### Point defects in crystals that contain molybdenum: distance to the site's neighbours and change in volume per atom

The following table gathers the distance to the site's neighbours and change in volume per atom of 13 point defects in crystals that contain molybdenum. All values come from calculations with PET-MAD-S 1.6, carried out in UPET 0.3.1.

| crystal | crystal structure | defect | mean distance to neighbours (Å) | change in volume (%) |
|---|---|---|---|---|
| TaMoC2 | P-6m2 | 11.1% Nb | 2.2918 | 0.0 |
| Mo2C | Pbcn | Si-doped, cell of 24 atoms | 2.3363 | 4.3 |
| Ta2AlMoN2 | P4mm | F-doped, cell of 24 atoms | 2.3427 | 1.7 |
| WMoN2 | P3m1 | 12.5% Sn | 2.4168 | 2.5 |
| MoP | WC type | Mg-doped, cell of 36 atoms | 2.5264 | 1.0 |
| MoSi2 | P6_222 | W-doped, cell of 27 atoms | 2.6115 | 0.1 |
| TaMo | Cmmm | 12.5% Mn | 2.7467 | -2.0 |
| Ir3Mo | P6_3/mmc | Ag-doped, cell of 24 atoms | 2.7705 | 0.7 |
| NbMo | Cmm2 | 8.33% W | 2.7761 | -0.5 |
| ReMoTe2S2 | Imm2 | Bi-doped, cell of 24 atoms | 2.9094 | 1.2 |
| W7Mo | Pm-3 | 25% Pb | 2.9227 | 1.2 |
| MoSi | P2_13 | 25% Bi | 2.9361 | 11.4 |
| TaWMo | I4mm | 20% Nb | 2.9827 | 0.9 |

Within this set of crystals, the distance to the site's neighbours and the change in volume per atom vary without any clear connection between them. Of the crystals in the table, MoSi with 25% Bi has the largest change in volume per atom, 11.4 %, and TaMo with 12.5% Mn the smallest, -2.0 %.